## Calculated values: maximum atomic spin moment and density of states near the Fermi level of crystals that contain aluminium

For 14 crystals that contain aluminium I calculated maximum atomic spin moment and density of states near the Fermi level with LAK. The runs were done in VASP 6.6.1, and the results are in the table. Structures were not relaxed at this level but taken from a PBE relaxation. The mean atomic mass is not a calculated result. It follows directly from the formula.

```
crystal      structure  max. spin moment of an atom (μB)  DOS within 0.2 eV of the Fermi level (states/eV per atom)  mean atomic mass (u)
Mn2AlAs           P2_1                              2.92                                                       0.51                    53
Y2AlRuO6         Fm-3m                              0.77                                                       0.27                    40
TiAlCoIr          P4mm                              1.44                                                       0.32                    82
TiAl2Pt        Heusler                              1.58                                                       0.39                    74
Al2Co2Pt        I4/mmm                              1.68                                                       0.41                    73
Al2Fe3Mo3C2      P-4m2                              2.68                                                       0.58                    53
Y2AlFeO6         Fm-3m                              0.88                                                       0.42                    36
Mn2AlSb           P2_1                              3.17                                                       0.56                    65
Al2Co2Ag        I4/mmm                              1.64                                                       0.53                    56
Mn2AlP            P2_1                              2.47                                                       0.38                    42
AlCo2Ni          P-6m2                              1.82                                                       0.77                    51
Mn2AlBi         Pmn2_1                              3.73                                                       0.53                    86
Al2CoPt         P4/mmm                              1.15                                                       0.29                    77
Al2Co2Cu        I4/mmm                              1.65                                                       0.53                    47
```

In most cases, the crystal with the higher density of states near the Fermi level also has the larger maximum atomic spin moment. Al2Co2Ag and Mn2AlP do not fit the tendency. The density of states near the Fermi level of Al2Co2Ag is higher (0.53 states/eV per atom against 0.38 states/eV per atom), while its maximum atomic spin moment is smaller (1.64 μB against 2.47 μB). Splitting the table, the 4 crystals that contain manganese average 3.07 μB in maximum atomic spin moment, against 1.53 μB for all others.